This page collects the calculated maximum shift of a host atom and defect formation energy of 8 point defects in crystals that contain gallium, obtained with SevenNet-l3i5 in SevenNet 0.13.0.

| crystal | crystal structure | defect | max. shift of a host atom (Å) | defect formation energy (eV) |
|---|---|---|---|---|
| AlGa2Sb2As | Cm | As-on-Sb antisite (site 1 of 4), cell of 36 atoms | 0.130 | -0.39 |
| AlGa4As2P3 | Imm2 | P-on-As antisite, cell of 30 atoms | 0.082 | -0.14 |
| GaInSb2 | P-4m2 | In-on-Ga antisite, cell of 32 atoms | 0.138 | 0.05 |
| Al3Ga2Sb4As | R3m | Ga vacancy (next to 4 Sb), cell of 29 atoms | 0.293 | 1.18 |
| Ga4In2Sb3P3 | Pmm2 | Sb vacancy (site 2 of 2), cell of 23 atoms | 0.589 | 1.27 |
| AlGa3In4N8 | P-4 | N vacancy (next to 1 Ga and 3 In), cell of 31 atoms | 0.283 | 2.10 |
| GaInP2 | R3m | Ga vacancy, cell of 27 atoms | 2.294 | 2.33 |
| ScGaN2 | Imma | Ga vacancy (site 1 of 2), cell of 31 atoms | 0.304 | 3.92 |

Of all entries, the Ga vacancy in GaInP2 has the largest maximum shift of a host atom (2.294 Å) and the P-on-As antisite in AlGa4As2P3 the smallest maximum shift of a host atom (0.082 Å). In most cases, a crystal with a larger maximum shift of a host atom also has a higher defect formation energy. The As-on-Sb antisite in AlGa2Sb2As and the P-on-As antisite in AlGa4As2P3 are an exception. With 0.130 Å against 0.082 Å, the As-on-Sb antisite in AlGa2Sb2As has the larger maximum shift of a host atom, yet its defect formation energy of -0.39 eV is lower than the -0.14 eV of the P-on-As antisite in AlGa4As2P3. The 3 crystals that contain phosphorus have a mean maximum shift of a host atom of 0.988 Å, the others one of 0.230 Å.

The defects are neutral, and their energies are for atoms exchanged with the pure elements.